This table reports the density of states near the Fermi level, band gap and volume per atom of 13 crystals of three elements, calculated with LAK using VASP. Unlike the other columns, the mean atomic mass comes from the formula alone, not from the calculations.

| crystal | structure | DOS within 0.2 eV of the Fermi level (states/eV per atom) | band gap (eV) | volume per atom (Å³) | mean atomic mass (u) |
|---|---|---|---|---|---|
| TiNbCl6 | Fm-3m | 0.73 | 0.0 | 28.677 | 44.2 |
| Cr2AlC | P6_3/mmc | 0.66 | 0.0 | 11.139 | 35.7 |
| LaGa2Ni | Cmmm | 0.63 | 0.0 | 20.724 | 84.3 |
| HfRhGe | P-62m | 0.55 | 0.0 | 16.853 | 118.0 |
| TiAl3N4 | P-43m | 0.54 | 0.0 | 11.067 | 23.1 |
| Al6Ni2Ru | P-3m1 | 0.49 | 0.0 | 15.823 | 42.3 |
| Y3MgO | Pm-3m | 0.45 | 0.0 | 23.354 | 61.4 |
| NaAlPt3 | P6/mmm | 0.29 | 0.0 | 17.884 | 127.0 |
| TiGa3N4 | Pm-3m | 0.28 | 0.0 | 9.873 | 39.1 |
| CoPtSi4 | P4/mmm | 0.20 | 0.0 | 14.241 | 61.1 |
| NiIrSi4 | P4/mmm | 0.17 | 0.0 | 14.273 | 60.5 |
| AlInO3 | cubic perovskite | 0.14 | 0.0 | 10.013 | 38.0 |
| Al3PN2 | P3m1 | 0.02 | 0.0 | 13.434 | 23.3 |

Moving to entries with a larger volume per atom, one usually finds that the mean atomic mass is higher as well. An exception is TiNbCl6: its volume per atom (28.677 Å³) is larger than that of HfRhGe (16.853 Å³), yet its mean atomic mass, 44.2 u, is lower than that of HfRhGe (118.0 u).

The 3 crystals that contain nitrogen have a mean volume per atom of 11.458 Å³, compared with 17.298 Å³ for the rest. The smallest volume per atom is found for TiGa3N4 (9.873 Å³), the largest volume per atom for TiNbCl6 (28.677 Å³).